# Calculated distance to the site's neighbours and maximum gap near the Fermi level for point defects in crystals that contain selenium

This table covers 7 point defects in crystals that contain selenium. It shows distance to the site's neighbours and maximum gap near the Fermi level. Each value is an LDA result from CP2K.

| crystal | crystal structure | defect | mean distance to neighbours (Å) | max. gap near the Fermi level (eV) |
|---|---|---|---|---|
| Zn2TeSe | P-4m2 | Ga-doped, cell of 32 atoms | 2.617 | 0.6 |
| Mo2SeS3 | P3m1 | 8.33% Sb | 2.705 | 0.4 |
| MoSeS | Pm | I-doped, cell of 24 atoms | 2.771 | 0.4 |
| MgPSe3 | – | 25% Si, sheet | 2.241 | 2.0 |
| Mo4Se5S3 | P3m1 | 6.67% P | 2.410 | 0.4 |
| Mo3SeS5 | Cm | 10% Cl | 2.486 | 0.6 |
| La4Se3S3 | Pmc2_1 | 8.33% Cl | 2.995 | 0.3 |

Distance to the site's neighbours and maximum gap near the Fermi level tend to move in opposite directions. Where the distance to the site's neighbours is larger, the maximum gap near the Fermi level is mostly smaller. Ga-doped Zn2TeSe goes against this. Its distance to the site's neighbours is larger than that of Mo4Se5S3 with 6.67% P, 2.617 Å against 2.410 Å. Yet its maximum gap near the Fermi level is larger: 0.6 eV against 0.4 eV. Distance to the site's neighbours spans from 2.241 Å for MgPSe3 with 25% Si to 2.995 Å for La4Se3S3 with 8.33% Cl. So La4Se3S3 with 8.33% Cl has the largest distance to the site's neighbours and MgPSe3 with 25% Si the smallest distance to the site's neighbours.